Data set: change in volume per atom, distance to the site's neighbours, gap between filled and empty levels and substitution energy of point defects in crystals that contain magnesium

Here we report the change in volume per atom, distance to the site's neighbours, gap between filled and empty levels and substitution energy for 7 point defects in crystals that contain magnesium, all calculated with LDA using SIESTA.

| crystal | crystal structure | defect | change in volume (%) | mean distance to neighbours (Å) | gap between filled and empty levels (eV) | substitution energy (eV) |
|---|---|---|---|---|---|---|
| Mg2Si | antifluorite | N-doped, cell of 24 atoms | −2.936 | 2.672 | 0.0 | 0.0 |
| CaMg2Bi2 | P-3m1 | Sb-doped, cell of 30 atoms | −0.496 | 3.013 | 0.7 | −0.4 |
| Mg4TeSe3 | P-43m | As-doped, cell of 32 atoms | 0.193 | 2.594 | 0.0 | 2.9 |
| Mg4GeSnO8 | P3m1 | Ag-doped, cell of 28 atoms | 2.632 | 2.282 | 0.0 | 6.5 |
| Mg3SeS2 | P3m1 | Te-doped, cell of 24 atoms | 3.235 | 2.700 | 2.4 | 1.6 |
| MgO2 | Pa-3 | Pb-doped, cell of 48 atoms | 3.942 | 2.417 | 2.5 | 5.2 |
| MgWO4 | P2/c | Se-doped, cell of 24 atoms | 9.432 | 2.297 | 1.8 | 6.0 |

A larger gap between filled and empty levels generally goes with a larger change in volume per atom in this table. Compare Sb-doped CaMg2Bi2 with Ag-doped Mg4GeSnO8: Sb-doped CaMg2Bi2 has a larger gap between filled and empty levels (0.7 eV against 0.0 eV), and still its change in volume per atom is smaller (−0.496 % against 2.632 %). The data set treats every defect as neutral and takes the pure elements as the source and sink of exchanged atoms.